### Table of minimum direct gaps for crystals of space group P-6m2

LDA calculations in PySCF 2.15.1 gave the minimum direct gaps listed here for 8 crystals of space group P-6m2. Before these calculations, the structures had been relaxed with rev-vdW-DF2. The mean atomic mass came from the formula, not from the calculations.

| crystal | mean atomic mass (u) | minimum direct gap (eV) |
|---|---|---|
| BN | 12.4 | 4.3 |
| AlN | 20.5 | 1.9 |
| GaN | 41.9 | 1.6 |
| Ga2PCl | 51.5 | 0.8 |
| Al2PCl | 30.1 | 0.8 |
| BP | 20.9 | 0.7 |
| In2PCl | 74.0 | 0.7 |
| WTeSe | 130.1 | 0.7 |

Going down the group in BN 4.3 eV, AlN 1.9 eV, GaN 1.6 eV, the minimum direct gap decreased at every step. On the whole, a larger minimum direct gap went with a lower mean atomic mass in this table. Ga2PCl and BP did not fit the tendency. Ga2PCl had the larger minimum direct gap, 0.8 eV against 0.7 eV, and still the higher mean atomic mass, 51.5 u against 20.9 u.